Each row of the table corresponds to one of 8 crystals that contain tin and gives its effective hole mass, effective electron mass, longitudinal speed of sound and bulk modulus. The values were calculated with LDA using SIESTA 5.4.2.

| crystal | hole mass (mₑ) | electron mass (mₑ) | longitudinal speed of sound (km/s) | bulk modulus (GPa) |
|---|---|---|---|---|
| Si7Sn (I-42m) | 0.20 | 0.261 | 7.2 | 85 |
| CdSn5O6 (Cm) | 1.06 | 0.410 | 3.6 | 55 |
| Zn2SiSnP4 (I-4) | 0.23 | 0.360 | 6.1 | 89 |
| TiSnPb2O6 (Fm-3m) | 0.51 | 0.280 | 5.6 | 192 |
| Ca3SnTe4 (Pm-3m) | 0.05 | 0.079 | 4.0 | 46 |
| SiGeSn2O8 (I-4m2) | 2.50 | 0.234 | 7.2 | 202 |
| ZnSnO3 (R32) | 1.61 | 0.190 | 6.3 | 187 |
| Tl4SnS4 (P-43m) | 0.36 | 0.362 | 2.6 | 40 |

The longitudinal speeds of sound and bulk moduli in the table broadly rise together, so that a crystal with a higher longitudinal speed of sound usually also has a higher bulk modulus. One departure from this trend is Si7Sn: its longitudinal speed of sound of 7.2 km/s is higher than that of TiSnPb2O6 (5.6 km/s), yet its bulk modulus, 85 GPa, is lower than the 192 GPa of TiSnPb2O6. The bulk modulus ranges from 40 GPa for Tl4SnS4 up to 202 GPa for SiGeSn2O8. Averaged over the 4 crystals that contain oxygen, the bulk modulus is 159 GPa. For the remaining crystals the mean is 65 GPa.